The table lists 11 films that contain arsenic with their band gap, electron affinity and ionisation energy. All values were calculated with PBE in Quantum ESPRESSO 7.5.

| crystal | crystal structure | film | band gap (eV) | electron affinity (eV) | ionisation energy (eV) |
|---|---|---|---|---|---|
| In3Sb2As(100) | I-4m2 | 6.9 Å | 0.3 | 4.3 | 4.6 |
| Mg2Sn2BiAs3(11-20) | – | 9 Å, Bi at the surface | 0.3 | 4.3 | 4.7 |
| Al2In3As2P3(11-20) | R3m | 6.2 Å | 0.6 | 4.7 | 5.3 |
| InAs(10-10) | – | 8 Å, As at the surface | 0.8 | 4.1 | 4.9 |
| Ga4As3P(010) | Cm | 10.1 Å | 0.9 | 4.1 | 5.0 |
| Ga5SbAs4(11-20) | R3m | 8.3 Å | 0.9 | 3.9 | 4.8 |
| LiCdAs(110) | half-Heusler | 4.5 Å | 1.0 | 3.3 | 4.3 |
| AlInSbAs(110) | P222_1 | 4.4 Å | 1.3 | 3.9 | 5.1 |
| GaInAsN(11-20) | R3m | 3.8 Å | 1.6 | 3.7 | 5.4 |
| Al4GaAsP4(010) | Cm | 3.9 Å | 2.1 | 3.7 | 5.9 |
| AlGaAsN(11-20) | P3m1 | 3.6 Å | 2.2 | 3.3 | 5.5 |

Al4GaAsP4(010) has the highest ionisation energy, with 5.9 eV. LiCdAs(110) has the lowest, with 4.3 eV. The ionisation energy and the band gap tend to rise together. Where the ionisation energy is higher, the band gap is mostly larger too. Al2In3As2P3(11-20) and LiCdAs(110) form an exception. The ionisation energy of Al2In3As2P3(11-20) is 5.3 eV, against 4.3 eV for LiCdAs(110). The band gap of Al2In3As2P3(11-20) is 0.6 eV, which is smaller than the 1.0 eV of LiCdAs(110). A mean ionisation energy of 5.5 eV holds for the 4 crystals that contain aluminium. The remaining crystals give a mean of 4.8 eV.